Crystals of space group P-31m that contain tellurium and their lattice parameter c, mean nearest-neighbour distance and density

Below are 7 crystals of space group P-31m that contain tellurium. We calculated their lattice parameter c, mean nearest-neighbour distance and density with r2SCAN, using the unnamed code.

| crystal | c (Å) | mean nearest-neighbour distance (Å) | density (g/cm³) |
|---|---|---|---|
| Mg5ZnTe6 | 6.81 | 2.942 | 5.085 |
| CaZnTe2 | 7.08 | 3.018 | 5.251 |
| MgZnTe2 | 6.69 | 2.921 | 5.705 |
| CaZn5Te6 | 6.83 | 2.891 | 6.213 |
| MgZn5Te6 | 6.65 | 2.878 | 6.388 |
| MgNi5Te6 | 5.49 | 2.676 | 7.682 |
| AuPd2Te6 | 5.18 | 2.741 | 8.559 |

Mg5ZnTe6 has the lowest density of all entries. AuPd2Te6 has the highest density. Crystals with a larger mean nearest-neighbour distance tend to have a lower density. The trend is not strict. For CaZnTe2 the mean nearest-neighbour distance is 3.018 Å, for Mg5ZnTe6 it is 2.942 Å. So CaZnTe2 has the larger mean nearest-neighbour distance. But the density of CaZnTe2 (5.251 g/cm³) is higher than that of Mg5ZnTe6 (5.085 g/cm³).